Below you will find 16 crystals of space group Pm-3m. Their mean nearest-neighbour distance and longitudinal speed of sound were calculated with r2SCAN, and VASP 6.6.1 was the program used.

\begin{tabular}{lrr}
\hline
crystal & mean nearest-neighbour distance (Å) & longitudinal speed of sound (km/s) \\
\hline
K4ICl3 & 3.2755 & 3.5 \\
NbV3C4 & 2.1263 & 9.8 \\
ZrHf3N4 & 2.2653 & 6.5 \\
ScMn3S4 & 2.6006 & 6.3 \\
Ge & 2.6764 & 4.3 \\
SrMg3O4 & 2.2840 & 8.1 \\
MgCd3O4 & 2.3193 & 5.8 \\
Sc3SnC & 2.4529 & 6.9 \\
EuB6 & 1.8690 & 7.9 \\
Hf3MoC4 & 2.2786 & 6.7 \\
Ca4Se3S & 2.9415 & 5.3 \\
Mg8SiGe3 & 2.7483 & 6.6 \\
Sr3MgO4 & 2.5067 & 6.4 \\
Si & 2.5221 & 7.0 \\
Ti3VN4 & 2.1124 & 9.8 \\
HfCr3N4 & 2.1469 & 7.9 \\
\hline
\end{tabular}

Among these crystals, K4ICl3 has the largest mean nearest-neighbour distance (3.2755 Å). The smallest value, 1.8690 Å, is found for EuB6. Next, compare mean nearest-neighbour distance and longitudinal speed of sound. In this table, a larger mean nearest-neighbour distance usually goes along with a lower longitudinal speed of sound. Looking closely, Mg8SiGe3 and MgCd3O4 do not fit the pattern. The mean nearest-neighbour distance is 2.7483 Å for Mg8SiGe3 and 2.3193 Å for MgCd3O4, while the longitudinal speed of sound is 6.6 km/s for Mg8SiGe3 and 5.8 km/s for MgCd3O4, so the longitudinal speed of sound of Mg8SiGe3 is higher.